## Crystals that contain aluminium, calculated lattice thermal conductivity at 300 K, maximum zone-centre phonon frequency without LO shift and Young's modulus

For 12 crystals that contain aluminium, the lattice thermal conductivity at 300 K, maximum zone-centre phonon frequency without LO shift and Young's modulus were calculated with PET-OMAD-S using UPET. The results are given below.

```
crystal	lattice thermal conductivity at 300 K (W/(m K))	max. phonon at Γ, no LO shift (cm⁻¹)	Young's modulus (GPa)
AlB3N4 (P-43m)	134	1035	547.3
Al2GaN3 (P3m1)	130	767	275.2
LiAlO2 (R-3m)	20	690	236.0
AlGa2InP4 (P-4m2)	29	433	97.9
Al3InP4 (P-43m)	26	420	97.1
Al4SbAs3 (I-42m)	36	362	88.0
Al3In2As2P3 (R3m)	17	435	85.9
AlIn2P3 (Imm2)	28	412	85.3
AlGa3Sb2As2 (Cmm2)	20	326	81.3
Al2InSbP2 (I-4m2)	23	388	81.2
Al2InBiP2 (Cm)	10	428	74.5
Al2In2BiAs3 (Amm2)	6	331	59.6
```

AlB3N4 shows the highest lattice thermal conductivity at 300 K, 134 W/(m K), while Al2In2BiAs3 shows the lowest lattice thermal conductivity at 300 K, 6 W/(m K). The Young's modulus is mostly higher where the lattice thermal conductivity at 300 K is higher, though not in every case. The tendency does not hold for AlIn2P3 and LiAlO2. The lattice thermal conductivity at 300 K of AlIn2P3 is higher, 28 W/(m K) against 20 W/(m K), but its Young's modulus, 85.3 GPa, is lower than that of LiAlO2, 236.0 GPa. For the 7 crystals that contain indium, the mean lattice thermal conductivity at 300 K is 20 W/(m K). For the remaining crystals it is 68 W/(m K).